The Fermi velocity and lattice parameter a shown here for 13 crystals of the WC type were obtained by calculation, with PBE as the method and VASP as the program.

```json
[
  {"crystal": "YTe", "mean Fermi velocity (×10⁵ m/s)": 2.67, "a (Å)": 4.11},
  {"crystal": "PbBi", "mean Fermi velocity (×10⁵ m/s)": 10.90, "a (Å)": 3.49},
  {"crystal": "TiSe", "mean Fermi velocity (×10⁵ m/s)": 2.29, "a (Å)": 3.42},
  {"crystal": "SnSb", "mean Fermi velocity (×10⁵ m/s)": 11.46, "a (Å)": 3.36},
  {"crystal": "GaSb", "mean Fermi velocity (×10⁵ m/s)": 11.00, "a (Å)": 3.32},
  {"crystal": "InNi", "mean Fermi velocity (×10⁵ m/s)": 5.09, "a (Å)": 3.15},
  {"crystal": "MgZn", "mean Fermi velocity (×10⁵ m/s)": 11.15, "a (Å)": 3.08},
  {"crystal": "CrP", "mean Fermi velocity (×10⁵ m/s)": 3.68, "a (Å)": 3.07},
  {"crystal": "AlW", "mean Fermi velocity (×10⁵ m/s)": 6.20, "a (Å)": 2.85},
  {"crystal": "TaCu", "mean Fermi velocity (×10⁵ m/s)": 4.72, "a (Å)": 2.80},
  {"crystal": "TiV", "mean Fermi velocity (×10⁵ m/s)": 2.39, "a (Å)": 2.78},
  {"crystal": "NbCu", "mean Fermi velocity (×10⁵ m/s)": 4.81, "a (Å)": 2.78},
  {"crystal": "CrC", "mean Fermi velocity (×10⁵ m/s)": 3.61, "a (Å)": 2.70}
]
```

- The largest lattice parameter a in the table belongs to YTe, at 4.11 Å, and the smallest to CrC, at 2.70 Å.
- If we set the lattice parameter a against the Fermi velocity, no clear pattern emerges for these crystals.
- By lattice parameter a alone, MgZn (3.08 Å) and CrP (3.07 Å) are hard to tell apart. Their Fermi velocities, 11.15 ×10⁵ m/s and 3.68 ×10⁵ m/s, are clearly different.